# Worked example with point defects in crystals that contain titanium: defect formation energy, density of states near the Fermi level and maximum shift of a host atom

The table below lists the defect formation energy, density of states near the Fermi level and maximum shift of a host atom of 12 point defects in crystals that contain titanium, all calculated with PBE+D3(BJ) in the unnamed code.

| crystal | crystal structure | defect | defect formation energy (eV) | DOS within 0.4 eV of the Fermi level (states/eV per atom) | max. shift of a host atom (Å) |
|---|---|---|---|---|---|
| Hf4TiSe8S2 | P3m1 | Se vacancy (site 3 of 8), cell of 44 atoms | 3.6 | 0.26 | 0.29 |
| TiPt3Se7S | Pm | Ti-on-Se antisite (site 7 of 7), cell of 24 atoms | 0.9 | 0.30 | 0.74 |
| Zr3TiSe7S | P3m1 | Se vacancy (site 3 of 7), cell of 35 atoms | 3.1 | 0.32 | 0.28 |
| ZrTiTeSe3 | Pm | Zr-on-Ti antisite, cell of 24 atoms | −0.6 | 0.32 | 0.10 |
| TiPtSe4 | P-3m1 | Se vacancy (site 2 of 4), cell of 35 atoms | 1.8 | 0.34 | 0.06 |
| ZrTi2SnTe8 | P2/m | Te vacancy (next to 2 Ti and 1 Zr), cell of 23 atoms | 1.9 | 0.45 | 0.45 |
| LiTi3S6 | P-3m1 | Ti-on-Li antisite, cell of 40 atoms | 0.3 | 0.47 | 0.08 |
| TiTaMo2S8 | Pmm2 | Mo vacancy (site 2 of 2), cell of 23 atoms | 5.5 | 0.54 | 0.12 |
| TiCl3 | R-3 | Ti interstitial, cell of 33 atoms | −0.8 | 0.55 | 0.30 |
| TiPtS4 | P-3m1 | Ti-on-S antisite (next to 3 Ti), cell of 24 atoms | 3.1 | 0.57 | 0.10 |
| HfTiTe4 | P-3m1 | Ti-on-Te antisite (next to 3 Hf), cell of 24 atoms | 3.3 | 0.62 | 0.21 |
| TiSnTe4 | P2/m | Ti vacancy, cell of 23 atoms | 3.1 | 0.64 | 0.56 |

Next, look at defect formation energy against maximum shift of a host atom. Here the values do not follow any clear pattern. All defects here are neutral. Their energies refer to atoms exchanged with the pure elements.